### The volume per atom and band gap of crystals that contain sulfur

For 13 crystals that contain sulfur, the table shows the volume per atom and band gap. These were obtained from WC calculations in SIESTA. The mean atomic mass is not a result of the calculations. It follows from the formula.

| crystal | volume per atom (Å³) | mean atomic mass (u) | band gap (eV) |
|---|---|---|---|
| TaWTe3S (Pm) | 23.8 | 129.94 | 0.00 |
| In2TeS (Ama2) | 28.2 | 97.32 | 0.00 |
| Cd2Hg5S7 (R3m) | 25.7 | 103.73 | 0.00 |
| MoTeS (F-43m) | 21.9 | 85.20 | 0.00 |
| ZnPbSeS (R3m) | 26.8 | 95.90 | 0.39 |
| CuAsS2 (P3m1) | 18.1 | 50.65 | 0.54 |
| ZrSO (P4/nmm) | 13.6 | 46.43 | 0.61 |
| ScCdS2Cl (P2/m) | 22.2 | 51.39 | 1.02 |
| LiAlS2 (P3m1) | 19.8 | 24.51 | 1.42 |
| Zn3CdS4 (P3m1) | 20.4 | 54.60 | 1.68 |
| Ga2S3 (Cc) | 21.2 | 47.13 | 1.70 |
| LiYS2 (R-3m) | 19.8 | 39.99 | 1.72 |
| Mg5Cd3S8 (P222) | 23.6 | 44.70 | 2.40 |

At the top of the range in volume per atom stands In2TeS, with 28.2 Å³. At the bottom stands ZrSO, with 13.6 Å³. As a tendency, the volume per atom is larger in crystals whose mean atomic mass is higher. This does not hold for every pair. Zn3CdS4 and Mg5Cd3S8 go against this tendency. The mean atomic mass of Zn3CdS4 is higher, 54.60 u against 44.70 u. Yet its volume per atom is smaller, 20.4 Å³ against 23.6 Å³.